Band gaps of crystals that contain sulfur

We look at the band gaps of 11 crystals that contain sulfur. The numbers are calculated, not measured. The method is TASK, and the program is VASP. The crystal structures were relaxed beforehand with HSE06. Unlike the other columns, the mean atomic mass is not computed. It is taken from the formula.

| crystal | mean atomic mass (u) | band gap (eV) |
|---|---|---|
| MgS (wurtzite) | 28.2 | 5.98 |
| CdS (wurtzite) | 72.2 | 2.71 |
| AgGaS2 (I-42d) | 60.4 | 2.35 |
| K2S3 (Cmc2_1) | 34.9 | 2.33 |
| SnS2 (Fd-3m) | 60.9 | 2.13 |
| HfS2 (Pca2_1) | 80.9 | 1.98 |
| Cd6SeS5 (P-62m) | 76.1 | 1.89 |
| Ba2Ca2BiSbS (I4mm) | 102.5 | 1.66 |
| CdHgS2 (Pna2_1) | 94.3 | 1.47 |
| Cd3Hg2SeS4 (I-4m2) | 94.6 | 1.15 |
| In2Cu2TeS3 (C2) | 72.6 | 0.87 |

The largest band gap in the table is that of MgS. The smallest is that of In2Cu2TeS3. Look at the mean atomic mass and the band gap side by side. Where the mean atomic mass is higher, the band gap is mostly smaller.

One exception is Ba2Ca2BiSbS against In2Cu2TeS3. Ba2Ca2BiSbS has the higher mean atomic mass (102.5 u against 72.6 u). Yet its band gap is larger: 1.66 eV against 0.87 eV. Likewise, compare CdS with K2S3. The mean atomic mass of CdS is 72.2 u, and that of K2S3 is 34.9 u. The higher mean atomic mass belongs to CdS. The band gap of CdS is nevertheless larger, with 2.71 eV against 2.33 eV.